Computed volume per atom, minimum optical phonon frequency and density for crystals of space group P-4m2

The table below lists the volume per atom, minimum optical phonon frequency and density of 13 crystals of space group P-4m2, all calculated with MACE-MPA-0 in MACE.

| crystal | volume per atom (Å³) | min. optical phonon at Γ (cm⁻¹) | density (g/cm³) |
|---|---|---|---|
| B2SbP | 14.91 | 152 | 4.9 |
| Co4Ni3Cu | 11.10 | 144 | 8.9 |
| Fe2Co3Ni3 | 11.25 | 143 | 8.6 |
| Ga2AsP | 22.20 | 89 | 4.6 |
| GaInSb2 | 32.86 | 50 | 5.4 |
| GaSbP2 | 24.67 | 50 | 4.3 |
| GaIn5As6 | 28.73 | 39 | 5.3 |
| LiTlSnP2 | 28.18 | 36 | 4.6 |
| ZrHf2NbS8 | 20.19 | −27 | 5.5 |
| Hf3SnS8 | 21.16 | −33 | 6.0 |
| Zr2HfTiSe8 | 23.56 | −62 | 6.1 |
| LuTaO4 | 11.16 | −123 | 10.4 |
| LaNbO4 | 12.75 | −222 | 6.4 |

Crystals with a larger volume per atom mostly had a lower density. Zr2HfTiSe8 and B2SbP were one exception. Although Zr2HfTiSe8 had the larger volume per atom (23.56 Å³, against 14.91 Å³ for B2SbP), its density of 6.1 g/cm³ was higher than the 4.9 g/cm³ of B2SbP. Why Zr2HfTiSe8 was denser than B2SbP despite more volume per atom: its atoms were heavier on average (86.7 u against 43.6 u). With density equal to mean atomic mass over volume per atom, this was the full explanation. GaInSb2 and Ga2AsP also went against the trend. GaInSb2 had the larger volume per atom of the two (32.86 Å³ against 22.20 Å³), but its density was higher, at 5.4 g/cm³ against 4.6 g/cm³ for Ga2AsP. Density is mean atomic mass divided by volume per atom. For GaInSb2 the volume per atom was larger than for Ga2AsP, but the mean atomic mass was also larger, 107.0 u against 61.3 u. The heavier atoms made GaInSb2 the denser crystal.

Imaginary phonon frequencies were entered in the table as negative numbers. Any such entry showed that the structure was not stable in this form.